The density of states near the Fermi level and formation energy shown here for 21 crystals that contain tantalum were obtained by calculation, with PBEsol as the method and Quantum ESPRESSO as the program. Unlike the other columns, the mean atomic mass needs no calculation beyond the chemical formula.

| crystal | DOS within 0.2 eV of the Fermi level (states/eV per atom) | mean atomic mass (u) | formation energy (eV/atom) |
|---|---|---|---|
| Ta3Nb2 (I4/mmm) | 1.4 | 146 | 0.00 |
| YTaZnRe (F-43m) | 0.7 | 130 | 0.07 |
| TaAlNiCu (P4mm) | 0.7 | 83 | -0.27 |
| TaNbP2 (Pmma) | 0.6 | 84 | -0.65 |
| TaAlNiIr (P4mm) | 0.5 | 115 | -0.61 |
| TaSO (Pmn2_1) | 0.5 | 76 | -1.68 |
| TaVGe2 (Pmm2) | 0.5 | 94 | -0.21 |
| ZrTa2CrW2 (C2/m) | 0.5 | 145 | 0.15 |
| ZrTaSi2 (Immm) | 0.5 | 82 | -0.45 |
| Ta2Al3 (P4/m) | 0.4 | 89 | -0.24 |
| TaNbS2F4 (P4/mmm) | 0.4 | 52 | -2.05 |
| Ta2NbVC3 (R3m) | 0.4 | 77 | -0.63 |
| TaInSe2 (P-6m2) | 0.4 | 113 | -0.67 |
| Ta4VC5 (R-3m) | 0.4 | 83 | -0.64 |
| TaSi2 (P6_422) | 0.4 | 79 | -0.58 |
| TaC (zinc blende) | 0.4 | 96 | -0.06 |
| Ta2NbWC4 (R3m) | 0.3 | 86 | -0.46 |
| TaB2 (P6/mmm) | 0.3 | 68 | -0.71 |
| Ta2NbW2C5 (R-3m) | 0.3 | 88 | -0.34 |
| TaNbCN (R3m) | 0.3 | 75 | -0.96 |
| Hf3TaC4 (Pm-3m) | 0.2 | 96 | -0.96 |

Of all the crystals listed, ZrTa2CrW2 has the highest formation energy (0.15 eV/atom) and TaNbS2F4 the lowest (-2.05 eV/atom). As a rule, though not a strict one, the crystals with a higher mean atomic mass are also those with a higher formation energy. TaInSe2 does not fit this tendency: its mean atomic mass is higher than that of TaAlNiCu (113 u against 83 u), yet its formation energy is lower (-0.67 eV/atom against -0.27 eV/atom). Compare TaSO with Ta2NbVC3. The mean atomic mass is almost equal (76 u against 77 u), while the formation energy is -1.68 eV/atom for the one and -0.63 eV/atom for the other.